**Calculated electron affinity, ionisation energy and band gap for films with (11-20) faces**

For 12 films with (11-20) faces, the electron affinity, ionisation energy and band gap were calculated at the PBE0@PBE level using GPAW 26.7.0. The results are collected in the following table. Before the calculations, each structure was relaxed using PBEsol.

```
crystal              crystal structure                     film  electron affinity (eV)  ionisation energy (eV)  band gap (eV)
Ba2HF3(11-20)                      R3m                    4.4 Å                   0.437                     5.5          5.029
Ca2BrCl3(11-20)                  P-6m2                   11.8 Å                   1.419                     7.6          6.132
LiAlO2(11-20)                     R-3m                    7.0 Å                   1.679                     7.3          5.661
ZrSiC2(11-20)                   P6_3mc                    8.2 Å                   2.053                     4.4          2.332
K2SeBr2O5(11-20)                     –  12 Å, Se at the surface                   2.770                     6.9          4.180
Al3In2B5N10(11-20)                   –   7 Å, In at the surface                   2.791                     5.3          2.474
Al2O3(11-20)                       R-3                    7.2 Å                   2.884                     9.0          6.107
GaAlN2(11-20)                      R3m                    9.4 Å                   2.957                     7.0          4.038
MgZnSe2(11-20)                     R3m                    8.2 Å                   3.062                     7.0          3.975
LiGaS2(11-20)                        –    8 Å, S at the surface                   3.243                     7.2          3.962
Ga5In3As2N10(11-20)                  –   8 Å, As at the surface                   3.307                     6.1          2.753
MgGeN2(11-20)                     P3m1                   16.0 Å                   3.379                     5.9          2.540
```

As a rule, though not without exception, a crystal with a higher ionisation energy also has a larger band gap. An exception: LiGaS2(11-20) has a higher ionisation energy than Ba2HF3(11-20) (7.2 eV and 5.5 eV), but the band gap of LiGaS2(11-20), 3.962 eV, is smaller than that of Ba2HF3(11-20), 5.029 eV. With ionisation energy values of 7.3 eV and 7.2 eV, LiAlO2(11-20) and LiGaS2(11-20) are almost equal in this respect. Their band gaps, 5.661 eV and 3.962 eV, differ clearly.